**Films that contain zinc: calculated ionisation energy and electron affinity**

I calculated the ionisation energy and electron affinity of 11 films that contain zinc with PBE in CP2K and list the results in the table below. For the crystal structures, I relied on a prior relaxation performed with PBEsol.

| crystal | crystal structure | film | ionisation energy (eV) | electron affinity (eV) |
|---|---|---|---|---|
| Zn3SeS2(11-20) | P3m1 | 5.8 Å | 5.9 | 3.59 |
| ZnCdO2(11-20) | R3m | 6.7 Å | 5.8 | 4.82 |
| ZnCdAsI(11-20) | R3m | 4.4 Å | 5.6 | 3.16 |
| Zn2TeS(11-20) | P3m1 | 6.1 Å | 5.6 | 3.42 |
| ZnGeN2(100) | Pna2_1 | 10.9 Å | 5.5 | 4.37 |
| ZnO(001) | rock salt | 12.8 Å | 5.1 | 4.29 |
| Zn2CdTe3(100) | I-4m2 | 11.0 Å | 5.1 | 3.54 |
| Mg3Zn2O5(110) | I4/mmm | 6.4 Å | 5.0 | 2.83 |
| ZnCdNF(11-20) | P3m1 | 5.1 Å | 4.8 | 4.72 |
| MgZnO2(010) | C2/m | 4.5 Å | 4.5 | 4.36 |
| ZnSb(010) | Pbca | 11.5 Å | 4.3 | 3.96 |

ZnCdO2(11-20) shows the largest electron affinity in the table, 4.82 eV, while Mg3Zn2O5(110) shows the smallest, 2.83 eV. In these data, knowing the ionisation energy of a crystal says little about its electron affinity.